Computed values of change in volume per atom and substitution energy for tantalum-doped crystals

Calculated values of change in volume per atom and substitution energy are given below for 13 tantalum-doped crystals. All were obtained with PET-OMAD-S using UPET.

```
crystal,crystal structure,defect,change in volume (%),substitution energy (eV)
ZrNbF6,Fm-3m,"Ta-doped, cell of 32 atoms",-0.966,3.7
ZrTe,WC type,"Ta-doped, cell of 36 atoms",-0.748,2.3
Hf5N4,R-3m,"Ta-doped, cell of 36 atoms",-0.493,1.6
Hf2CO,R-3m,"Ta-doped, cell of 28 atoms",-0.633,1.4
CaN2,I4/mmm,"Ta-doped, cell of 24 atoms",-0.368,0.6
Hf2NbN3,P-3m1,"Ta-doped, cell of 24 atoms",-0.126,0.1
Ti3WC4,R-3m,"Ta-doped, cell of 32 atoms",0.698,0.1
HfTiSi4,F222,"Ta-doped, cell of 36 atoms",-0.937,-0.1
TiNbCN,P4/mmm,"Ta-doped, cell of 32 atoms",-0.055,-0.2
NbCo3,Cu3Au type,"Ta-doped, cell of 32 atoms",-0.003,-0.3
Rh3W,P6_3/mmc,"Ta-doped, cell of 24 atoms",0.436,-1.3
TiWCS,P-6m2,"Ta-doped, cell of 32 atoms",0.287,-1.5
IrWO5,Amm2,"Ta-doped, cell of 28 atoms",0.652,-2.4
```

Of all entries, the substitution energy is highest for Ta-doped ZrNbF6 (3.7 eV) and lowest for Ta-doped IrWO5 (-2.4 eV). The change in volume per atom is mostly smaller where the substitution energy is higher. This tendency is not followed by Ta-doped Ti3WC4 and Ta-doped NbCo3. Although Ta-doped Ti3WC4 has the higher substitution energy (0.1 eV against -0.3 eV), its change in volume per atom is larger (0.698 % against -0.003 %). A mean substitution energy of -1.3 eV is found for the 4 crystals that contain tungsten, compared with 1.0 eV for the remainder.

Defect energies are given for neutral defects, with atoms exchanged with the pure elements.